Values of volume per atom and density obtained for crystals of two elements

Using VASP with LDA, the volume per atom and density were computed for 11 crystals of two elements. The table below summarises the results. No calculation was needed for the mean atomic mass, which was derived from the formula of each crystal.

```
crystal	structure	volume per atom (Å³)	mean atomic mass (u)	density (g/cm³)
AgAu	P4/mmm	16.30	152	15.523
TaP	I4_1md	15.28	106	11.515
GeTe	wurtzite	32.13	100	5.174
Nb3Si	Cu3Au type	16.27	77	7.828
Ga2Se3	Cc	23.60	75	5.295
YCu5	P6/mmm	13.83	68	8.134
NiGe	CsCl type	12.33	66	8.845
NaGe5	P-42_1m	20.06	64	5.328
SiGe	Imm2	21.10	50	3.963
Ni3B	Pnma	8.85	47	8.765
Al3Rh	Cu3Au type	13.92	46	5.483
```

On the whole, where the volume per atom was larger, the density was lower. Compared with YCu5, AgAu had a larger volume per atom, 16.30 Å³ against 13.83 Å³, and yet a higher density, 15.523 g/cm³ against 8.134 g/cm³, contrary to the tendency. The larger volume per atom of AgAu did not make it less dense than YCu5, because its mean atomic mass of 152 u exceeded the 68 u of YCu5 by enough to outweigh the extra volume. The 4 crystals that contain germanium had a mean volume per atom of 21.41 Å³, compared with 15.44 Å³ for the others.